The values below are calculated with MACE-MPA-0+D3(BJ) in MACE and cover the maximum shift of a host atom, outward shift of the neighbours and defect formation energy of 17 point defects in crystals that contain oxygen.

| crystal | crystal structure | defect | max. shift of a host atom (Å) | mean outward shift of neighbours (Å) | defect formation energy (eV) |
|---|---|---|---|---|---|
| SnSiO4 | Cmmm | Sn vacancy, cell of 23 atoms | 0.380 | 0.10 | 8.99 |
| Mg3ZnO4 | Pm-3m | O vacancy (next to 6 Mg), cell of 31 atoms | 0.007 | 0.01 | 7.81 |
| NaScO2 | R-3m | O vacancy, cell of 27 atoms | 0.102 | 0.10 | 7.79 |
| Mg5ZnO6 | P31m | Mg vacancy (site 1 of 2), cell of 35 atoms | 0.487 | 0.22 | 7.31 |
| BaLaAlO4 | I4mm | Ba vacancy, cell of 34 atoms | 0.124 | 0.07 | 7.14 |
| Hf3GeO8 | C2 | O vacancy (site 2 of 4), cell of 23 atoms | 0.502 | −0.09 | 5.86 |
| Na2TaNbO6 | R3 | O vacancy (site 2 of 2), cell of 39 atoms | 0.455 | 0.06 | 5.33 |
| ZrTiPb2O6 | Pmm2 | O vacancy (next to 2 Zr), cell of 29 atoms | 0.316 | 0.02 | 5.26 |
| MgCdSn2O6 | R3 | Cd-on-Sn antisite (site 2 of 2), cell of 40 atoms | 0.206 | 0.14 | 4.71 |
| SiGeO4 | P2_1 | O vacancy (site 3 of 4), cell of 23 atoms | 0.547 | −0.28 | 4.51 |
| TiO2 | C2/m | Ti vacancy (6-fold site), cell of 35 atoms | 0.598 | 0.15 | 4.43 |
| Li4Cd2SiGeO8 | Pm | O vacancy (site 4 of 6), cell of 31 atoms | 0.268 | 0.08 | 4.20 |
| Ti3GeO8 | P2/m | O vacancy (site 4 of 4), cell of 47 atoms | 0.256 | 0.24 | 4.16 |
| CsAgO | I4/mmm | O vacancy, cell of 35 atoms | 0.142 | −0.10 | 3.29 |
| SnPbO3 | Cmcm | Pb-on-Sn antisite, cell of 30 atoms | 0.097 | 0.09 | 2.40 |
| ZrHfSi2O8 | I-4m2 | Hf-on-Si antisite (site 2 of 2), cell of 36 atoms | 0.253 | 0.23 | 1.35 |
| Ba2ZrTiO6 | Pmm2 | Zr-on-Ti antisite, cell of 40 atoms | 0.147 | 0.10 | −0.69 |

The highest defect formation energy belongs to the Sn vacancy in SnSiO4, with 8.99 eV. At the other end, the defect formation energy of the Zr-on-Ti antisite in Ba2ZrTiO6 is lowest, with −0.69 eV. Across the table, the outward shift of the neighbours does not follow the defect formation energy in any clear way. The mean defect formation energy is 1.97 eV among the 3 crystals that contain zirconium and 5.57 eV among the others. Although the defect formation energy of the O vacancy in SiGeO4 (4.51 eV) is close to that of the Ti vacancy in TiO2 (4.43 eV), the two differ clearly in outward shift of the neighbours, with −0.28 Å and 0.15 Å.